# Comparing point defects in crystals that contain selenium by gap between filled and empty levels and defect formation energy

Here are 11 point defects in crystals that contain selenium, each with its gap between filled and empty levels and defect formation energy as calculated using rev-vdW-DF2 in Quantum ESPRESSO.

| crystal | crystal structure | defect | gap between filled and empty levels (eV) | defect formation energy (eV) |
|---|---|---|---|---|
| MoSe2 | P6_3/mmc | Mo vacancy, cell of 23 atoms | 0.00 | 5.2 |
| WMoTe3Se | P3m1 | W-on-Te antisite (site 1 of 3), cell of 24 atoms | 0.00 | 4.5 |
| WMoSe4 | P-6m2 | Se vacancy (next to 3 Mo), cell of 23 atoms | 0.24 | 3.1 |
| Mo4Te7Se | Pm | Te vacancy (site 6 of 7), cell of 23 atoms | 0.04 | 2.8 |
| Ge3SnSe4 | Pm | Se vacancy (site 4 of 4), cell of 31 atoms | 0.50 | 2.2 |
| PdPtSe2S2 | P2_1 | Pt vacancy, cell of 23 atoms | 0.00 | 1.8 |
| GeBiSbSe4 | R3m | Se vacancy (next to 3 Ge and 3 Sb), cell of 27 atoms | 0.11 | 1.8 |
| Mo4Se5S3 | P3m1 | S interstitial, cell of 37 atoms | 0.04 | 1.2 |
| Al2SeS | P-6m2 | Se-on-S antisite, cell of 32 atoms | 1.17 | 0.5 |
| Ge4TeSe2S | Pm | S-on-Se antisite (site 1 of 2), cell of 32 atoms | 0.69 | -0.2 |
| WMoTe2Se2 | P-6m2 | Mo-on-W antisite, −0.75% biaxial strain in the (0001) plane, cell of 24 atoms | 0.52 | -0.6 |

No crystal in the table has a defect formation energy above that of the Mo vacancy in MoSe2, which comes to 5.2 eV, and none falls below that of the Mo-on-W antisite in WMoTe2Se2, at -0.6 eV. On the whole, crystals with a larger gap between filled and empty levels have a lower defect formation energy, though the rule is not strict. The trend is not without exceptions. The gap between filled and empty levels of the Se vacancy in WMoSe4 is larger than that of the Pt vacancy in PdPtSe2S2, 0.24 eV compared with 0.00 eV, but the defect formation energy of the Se vacancy in WMoSe4 is higher: 3.1 eV against 1.8 eV.